The calculations cover 7 silicon-doped crystals. They were run with r2SCAN+D4 in the unnamed plane-wave code. The table collects the resulting maximum gap near the Fermi level and distance to the site's neighbours.

```
crystal     crystal structure                      defect  max. gap near the Fermi level (eV)  mean distance to neighbours (Å)
Zn2AsHO5                  P-1  Si-doped, cell of 36 atoms                                 3.1                            1.630
BaIn2O4                P2_1/m  Si-doped, cell of 28 atoms                                 2.4                            1.871
AlGaBAs3                 P3m1  Si-doped, cell of 54 atoms                                 0.7                            2.346
Li4HN                  I4_1/a  Si-doped, cell of 60 atoms                                 1.0                            2.433
Al4SbAs2P               P-42m  Si-doped, cell of 64 atoms                                 0.9                            2.446
AlIn4As2P3                R3m  Si-doped, cell of 30 atoms                                 0.7                            2.541
In3AsP2                  P3m1  Si-doped, cell of 24 atoms                                 0.6                            2.564
```

Look at the maximum gap near the Fermi level and the distance to the site's neighbours side by side. Where the maximum gap near the Fermi level is larger, the distance to the site's neighbours is mostly smaller. An exception appears with Si-doped Al4SbAs2P and Si-doped AlGaBAs3. Of the two, Si-doped Al4SbAs2P has the larger maximum gap near the Fermi level: 0.9 eV versus 0.7 eV. Its distance to the site's neighbours, however, is larger: 2.446 Å versus 2.346 Å. The range of the distance to the site's neighbours runs from 1.630 Å for Si-doped Zn2AsHO5 to 2.564 Å for Si-doped In3AsP2. The 3 crystals that contain phosphorus have a mean distance to the site's neighbours of 2.517 Å. The others have a mean of 2.070 Å.